# A table of distance to the site's neighbours and substitution energy for tin-doped crystals that contain molybdenum

Using UPET with PET-OMAD-S, the distance to the site's neighbours and substitution energy were calculated for 10 tin-doped crystals that contain molybdenum. The table below shows what came out.

```
crystal    crystal structure                      defect  mean distance to neighbours (Å)  substitution energy (eV)
TiNb2Mo4                Fmm2  Sn-doped, cell of 28 atoms                           2.9954                     -0.30
Ga2Mo2C             P6_3/mmc  Sn-doped, cell of 40 atoms                           2.9133                      0.23
TiAl10Mo                 R-3  Sn-doped, cell of 48 atoms                           2.8697                      0.61
TiAl6Mo                 C2/m  Sn-doped, cell of 24 atoms                           2.8571                      0.89
TaAl5CuMo             P4/mmm  Sn-doped, cell of 32 atoms                           2.8410                      0.58
Mo                       bcc  Sn-doped, cell of 32 atoms                           2.7832                      0.62
NbMoN2                 P-6m2  Sn-doped, cell of 36 atoms                           2.3065                      2.69
MoC                NiAs type  Sn-doped, cell of 36 atoms                           2.2894                      4.25
TiMoN2                 P-6m2  Sn-doped, cell of 36 atoms                           2.2829                      5.94
MoN                 P6_3/mmc  Sn-doped, cell of 32 atoms                           2.2643                      3.85
```

The crystal with the largest distance to the site's neighbours is Sn-doped TiNb2Mo4 (2.9954 Å), and the one with the smallest distance to the site's neighbours is Sn-doped MoN (2.2643 Å). In this table, a higher substitution energy mostly comes with a smaller distance to the site's neighbours. We should read this as a tendency, since not every pair of crystals follows it. We can see an exception when we compare Sn-doped TiAl10Mo with Sn-doped TaAl5CuMo. Sn-doped TiAl10Mo has the higher substitution energy (0.61 eV against 0.58 eV), and yet its distance to the site's neighbours of 2.8697 Å is larger than the 2.8410 Å of Sn-doped TaAl5CuMo. The 3 crystals that contain nitrogen have a mean distance to the site's neighbours of 2.2846 Å, while the rest have a mean of 2.7927 Å. We treat the defects as neutral, and we give their energies for an exchange of atoms with the pure elements.